### Films with (10-10) faces compared by density of states near the Fermi level, work function and mean nearest-neighbour distance

GPAW calculations with PBEsol give the density of states near the Fermi level, work function and mean nearest-neighbour distance of the 7 films with (10-10) faces listed here.

```
crystal	crystal structure	film	DOS within 0.2 eV of the Fermi level (states/eV per atom)	work function (eV)	mean nearest-neighbour distance (Å)
ZnNiSn2(10-10)	–	7 Å, Sn at the surface	0.6	4.263	2.518
Ti(10-10)	hcp	20.1 Å	1.3	3.970	2.822
ZrTaNbP3(10-10)	–	10 Å, Zr at the surface	0.7	3.593	2.527
Zr(10-10)	hcp	13.8 Å	1.3	3.893	3.097
Ge3C(10-10)	P6_3mc	12.5 Å	0.2	4.759	2.111
CuSn(10-10)	NiAs type	7.1 Å	0.5	4.240	2.538
ZnAl2(10-10)	CdI2 type	12.1 Å	0.3	4.289	2.703
```

Crystals with a higher density of states near the Fermi level mostly have a smaller work function. The trend does not hold for Ti(10-10) and ZrTaNbP3(10-10): with a higher density of states near the Fermi level (1.3 states/eV per atom against 0.7 states/eV per atom), Ti(10-10) has a larger work function (3.970 eV against 3.593 eV). Extremes of work function: Ge3C(10-10) at 4.759 eV and ZrTaNbP3(10-10) at 3.593 eV.